## Formation energy and band gap of crystals of space group P4mm

The values in the following table are the formation energy and band gap of 6 crystals of space group P4mm. I obtained them from PBE+D3(BJ) calculations carried out in VASP 6.6.1. Unlike the other columns, the mean atomic mass comes from the formula and not from any calculation.

<table>
<tr><th>crystal</th><th>formation energy (eV/atom)</th><th>mean atomic mass (u)</th><th>band gap (eV)</th></tr>
<tr><td>AuSbS2</td><td>−0.078</td><td>95.71</td><td>0.00</td></tr>
<tr><td>Ag2ICl</td><td>−0.398</td><td>94.52</td><td>1.27</td></tr>
<tr><td>Mg3Sn5O8</td><td>−1.711</td><td>49.65</td><td>1.03</td></tr>
<tr><td>LiNbSb2O6</td><td>−1.739</td><td>43.94</td><td>0.57</td></tr>
<tr><td>Ba2CaSnH8</td><td>−0.344</td><td>36.79</td><td>0.00</td></tr>
<tr><td>MgTiO3</td><td>−2.787</td><td>24.03</td><td>2.88</td></tr>
</table>

I compared the 3 crystals that contain oxygen with the remainder. Their mean band gap is 1.49 eV, that of the others 0.42 eV. Where one crystal has a larger band gap than another, its formation energy is usually lower. The tendency does not hold for Ag2ICl and LiNbSb2O6: with 1.27 eV the band gap of Ag2ICl is larger than the 0.57 eV of LiNbSb2O6, while the formation energy of Ag2ICl, −0.398 eV/atom, is higher than that of LiNbSb2O6, −1.739 eV/atom.